Computed maximum gap near the Fermi level and change in volume per atom of point defects in crystals that contain arsenic

Each row of the table is one of 15 point defects in crystals that contain arsenic, and the columns give the maximum gap near the Fermi level and change in volume per atom. All values come from calculations with PBEsol, run in the unnamed plane-wave code.

| crystal | crystal structure | defect | max. gap near the Fermi level (eV) | change in volume (%) |
|---|---|---|---|---|
| CdSiAs2 | I-42d | 10% Ga | 0.45 | -0.1 |
| Al3BAs4 | P3m1 | C-doped, cell of 32 atoms | 0.29 | -4.8 |
| Al5GaAs6 | Pmm2 | Ge-doped, cell of 48 atoms | 1.08 | 0.2 |
| GaAlAs2 | Cm | Si-doped, cell of 36 atoms | 1.09 | -0.3 |
| Al5SbAs3P | R3m | Sn-doped, cell of 40 atoms | 0.34 | 1.2 |
| Al2GaAs2P | Cm | 11.1% Te | 1.32 | 1.2 |
| Al5Ga3AsP7 | R3m | Zn-doped, cell of 48 atoms | 1.11 | -0.2 |
| In4AsP3 | Cm | Cd-doped, cell of 32 atoms | 0.33 | -0.3 |
| Al4In3As7 | R3m | Si-doped, cell of 42 atoms | 0.59 | 0.0 |
| AgHgAsS3 | Cc | 5.56% P | 0.90 | -0.2 |
| Al5GaAs2P4 | P3m1 | Si-doped, cell of 48 atoms | 1.13 | -0.5 |
| AlGa2As3 | Imm2 | Bi-doped, +0.75% biaxial strain in the (001) plane, cell of 30 atoms | 0.65 | 1.4 |
| Ga2AsP | P-4m2 | Sb-doped, cell of 32 atoms | 0.83 | 1.5 |
| Cd2AsP3 | C2 | Ga-doped, cell of 24 atoms | 0.33 | -0.9 |
| Cd2As3I | C2/c | S-doped, cell of 36 atoms | 0.70 | -2.3 |

There is no clear connection between the maximum gap near the Fermi level and the change in volume per atom among these crystals. The maximum gap near the Fermi level ranges from 0.29 eV for C-doped Al3BAs4 to 1.32 eV for Al2GaAs2P with 11.1% Te. The mean maximum gap near the Fermi level is 1.03 eV for the 7 crystals that contain gallium and 0.49 eV for all the others.